Computed Fermi velocity and density of states near the Fermi level of crystals that contain platinum

Below are the Fermi velocity and density of states near the Fermi level of 11 crystals that contain platinum, all calculated with LDA using FLEUR. The crystal structures used here had been relaxed beforehand with PBEsol.

| crystal | structure | mean Fermi velocity (×10⁵ m/s) | DOS within 0.2 eV of the Fermi level (states/eV per atom) |
|---|---|---|---|
| LiZnPtSn | F-43m | 10.175 | 0.2 |
| PtSi | NiAs type | 8.765 | 0.4 |
| Al2CuPt | P3m1 | 6.915 | 0.4 |
| CoPtO2 | R-3m | 6.130 | 0.2 |
| FePt | R-3m | 4.285 | 0.8 |
| Ta2PtW | P4/mmm | 4.069 | 0.8 |
| CoPt | R-3m | 3.952 | 1.1 |
| AlAgPtRu | F-43m | 3.320 | 0.9 |
| NiPt | P4/mmm | 2.921 | 1.9 |
| FeNiPdPt | P2/m | 2.870 | 1.1 |
| MnFeNiPt | P4mm | 2.652 | 1.2 |

Where the density of states near the Fermi level is higher, the Fermi velocity is mostly lower. An exception to this is PtSi. Its density of states near the Fermi level (0.4 states/eV per atom) is higher than that of CoPtO2 (0.2 states/eV per atom), yet its Fermi velocity (8.765 ×10⁵ m/s) is higher than the 6.130 ×10⁵ m/s of CoPtO2.